Crystals that contain manganese and their net spin moment per atom and volume per atom

Here we have 8 crystals that contain manganese, and for each one the table lists the net spin moment per atom and volume per atom, which we calculated with PBE+U in VASP.

\begin{tabular}{lrrr}
\hline
crystal & structure & net moment per atom (μB) & volume per atom (Å³) \\
\hline
Mn3B2O6 & Pnnm & 0.0 & 10.8 \\
Li2Mn9O19 & C2/m & 0.9 & 11.0 \\
Rb4K2Mn2O5 & P4\_2/mnm & 0.0 & 23.7 \\
Mn2OF3 & Imma & 1.5 & 12.5 \\
Na2Mn3Ge5O14 & P-1 & 0.2 & 14.0 \\
TaMnCuO4 & P4\_322 & 0.0 & 13.4 \\
CsMnCoF5 & Imma & 0.2 & 17.7 \\
Ba5Mn2BiO10 & I4/mmm & 0.4 & 16.4 \\
\hline
\end{tabular}

For Mn3B2O6 and Li2Mn9O19 the volume per atom hardly differs (10.8 Å³ and 11.0 Å³), while the net spin moment per atom clearly does (0.0 μB and 0.9 μB). So here the net spin moment per atom doesn't follow the volume per atom in any obvious way.